Reading a table of volume per atom, formation energy and density for crystals of space group Pnma

We calculated the volume per atom, formation energy and density of 12 crystals of space group Pnma with MACE-MPA-0+D3(BJ), running the calculations in MACE. The table gathers the results. The mean atomic mass is listed for convenience. It is taken from the formula, not from the calculations.

```
crystal,volume per atom (Å³),formation energy (eV/atom),density (g/cm³),mean atomic mass (u)
Sb2S3,24.0,-0.39,4.71,67.94
Li3AsO4,10.9,-2.12,3.05,19.97
LaLuSe3,26.4,-2.01,6.92,110.16
ZrPtSi,16.1,-1.24,10.81,104.80
Sb2Te3,32.4,-0.08,6.41,125.26
TiO2,17.0,-3.15,2.59,26.62
BiSI,30.4,-0.67,6.70,122.65
ScHO2,9.8,-2.84,3.32,19.49
YTa3O9,11.8,-3.23,8.43,59.67
LaLuS3,23.4,-2.31,5.83,82.01
TeO3,12.0,-1.08,6.06,43.90
Al2SiO5,10.5,-3.16,3.19,20.26
```

A crystal with a larger volume per atom will, more often than not, also have a higher formation energy. TiO2 and Li3AsO4 run against this tendency. TiO2 has the larger volume per atom of the two (17.0 Å³ and 10.9 Å³), while its formation energy is lower (-3.15 eV/atom and -2.12 eV/atom). The highest formation energy belongs to Sb2Te3 (-0.08 eV/atom), the lowest to YTa3O9 (-3.23 eV/atom). Compare YTa3O9 and TeO3. Their volume per atom is almost identical (11.8 Å³ and 12.0 Å³), while their formation energy differs clearly (-3.23 eV/atom and -1.08 eV/atom).